Below are the volume per atom, elastic constant C12 and elastic constant C44 for 16 crystals of space group R3m. I obtained every value from PET-OMat-S calculations run in UPET 0.3.1.

```
crystal      volume per atom (Å³)  C12 (GPa)  C44 (GPa)
ScAlAs2                      26.1      37.94        7.3
Al4GaSb2As3                  26.1      33.58       29.0
Si4Ge7Sn3                    25.2      30.56       32.6
AlBBiAs                      22.6      38.74       35.6
Al5As2P3                     21.9      47.18       38.3
BaHfCCl                      21.0      47.28       26.0
Al4GaP5                      20.9      49.61       42.8
Si3Ge3SnC                    20.1      50.12       38.9
ScGe3B3                      16.9      79.08       19.3
Ti2AlCo                      15.0      71.77       38.1
HfAlSiC                      14.5      82.80       21.7
CoCu2Pt2                     13.4     134.27       55.1
ZrTiVC2                      12.6      88.93       32.4
ZrHf3CN3                     12.0     135.50      163.3
TiWMoC2                      11.8     101.77      111.8
Li2VCo3O8                     9.5      81.13       61.6
```

Broadly, a crystal with a higher elastic constant C12 has a smaller volume per atom in these results. The trend does not hold for CoCu2Pt2 and Li2VCo3O8. Although the elastic constant C12 of CoCu2Pt2 is higher (134.27 GPa compared with 81.13 GPa), its volume per atom of 13.4 Å³ is larger than the 9.5 Å³ of Li2VCo3O8.